**Crystals of space group R-3m that contain antimony: mean nearest-neighbour distance and density**

The table lists mean nearest-neighbour distance and density for 7 crystals of space group R-3m that contain antimony, calculated with PBEsol in CP2K 2026.2. The mean atomic mass column follows directly from each formula and was not calculated.

| crystal | mean nearest-neighbour distance (Å) | density (g/cm³) | mean atomic mass (u) |
|---|---|---|---|
| Ta3Sb2 | 2.86 | 12.376 | 157.3 |
| Sb | 2.97 | 6.446 | 121.8 |
| GeSb2Te4 | 3.02 | 6.519 | 118.1 |
| CuSbTe2 | 2.88 | 7.156 | 110.1 |
| GeSb2Te2Se2 | 2.91 | 6.423 | 104.2 |
| V3BiSb | 2.62 | 8.857 | 96.7 |
| LiSbTe2 | 3.02 | 5.662 | 96.0 |

Where the mean nearest-neighbour distance is larger, the density is mostly lower. Against this tendency, GeSb2Te4 has a larger mean nearest-neighbour distance than GeSb2Te2Se2 (3.02 Å against 2.91 Å) and still a higher density (6.519 g/cm³ against 6.423 g/cm³).